Results for crystals of space group P6_3/mmc: maximum zone-centre phonon frequency without LO shift and mean nearest-neighbour distance

Listed below are the maximum zone-centre phonon frequency without LO shift and mean nearest-neighbour distance of 7 crystals of space group P6_3/mmc, each of them calculated at the r2SCAN level with the unnamed code.

```
crystal  max. phonon at Γ, no LO shift (cm⁻¹)  mean nearest-neighbour distance (Å)
SrCuSb                                    183                                2.877
SrCuP                                     263                                2.641
CaCuAs                                    250                                2.639
TaCr2                                     393                                2.549
Pt2Si3                                    348                                2.461
Nb2GeC                                    600                                2.338
Ga2O3                                     717                                1.942
```

In most cases, a crystal whose maximum zone-centre phonon frequency without LO shift is higher than that of another has the smaller mean nearest-neighbour distance of the two, though some pairs depart from this pattern. The comparison between SrCuP and CaCuAs does not fit this picture. The maximum zone-centre phonon frequency without LO shift of SrCuP is 263 cm⁻¹, higher than the 250 cm⁻¹ of CaCuAs, but the mean nearest-neighbour distance of SrCuP is larger, at 2.641 Å compared with 2.639 Å. Of all the crystals listed, Ga2O3 shows the highest maximum zone-centre phonon frequency without LO shift (717 cm⁻¹), while the lowest maximum zone-centre phonon frequency without LO shift belongs to SrCuSb (183 cm⁻¹).